Table of density and volume per atom: crystals of space group P4/mmm that contain fluorine

The table lists density and volume per atom for 19 crystals of space group P4/mmm that contain fluorine, calculated with PET-MAD-S 1.6+D3(BJ) in UPET. The column of mean atomic mass follows directly from each formula.

```
crystal     mean atomic mass (u)  density (g/cm³)  volume per atom (Å³)
K4SrSe2F2                   48.9            2.345                 34.62
Na2CaOF2                    23.3            2.401                 16.14
K2AlF5                      25.0            2.642                 15.73
Na4SrSe2F2                  41.7            2.665                 25.99
SrLi4Se2F2                  34.6            2.697                 21.29
Rb4SrSe2F2                  69.5            2.702                 42.70
Na2CdCl2F2                  38.2            2.724                 23.27
Na4SrTe2F2                  52.5            2.935                 29.72
Li2MgCdF6                   26.5            3.126                 14.06
CaF2                        26.0            3.217                 13.43
Al2GaF9                     24.6            3.349                 12.17
Al2InF9                     28.3            3.382                 13.90
Rb2CdCl2F2                  56.0            3.479                 26.75
CsKF2                       52.5            3.758                 23.20
Li2MgHgF6                   35.3            3.870                 15.14
Rb2BaZnF6                   48.8            4.057                 19.96
Rb2CaZnF6                   39.0            4.157                 15.60
Cs2CdCl2F2                  69.6            4.202                 27.50
BaSrF4                      50.2            4.682                 17.79
```

Crystals with a larger volume per atom mostly have a higher mean atomic mass as well. Compare Na2CaOF2 with Al2InF9. With 16.14 Å³, Na2CaOF2 has the larger volume per atom (against 13.90 Å³), yet its mean atomic mass of 23.3 u is lower than the 28.3 u of Al2InF9. Na2CdCl2F2 and BaSrF4 are another exception. Na2CdCl2F2 has the larger volume per atom (23.27 Å³ against 17.79 Å³), yet its mean atomic mass is lower than that of BaSrF4 (38.2 u against 50.2 u). Of all entries, Rb4SrSe2F2 has the largest volume per atom (42.70 Å³) and Al2GaF9 the smallest (12.17 Å³). For the 4 crystals that contain selenium, the mean volume per atom comes to 31.15 Å³. The remaining crystals give 18.96 Å³.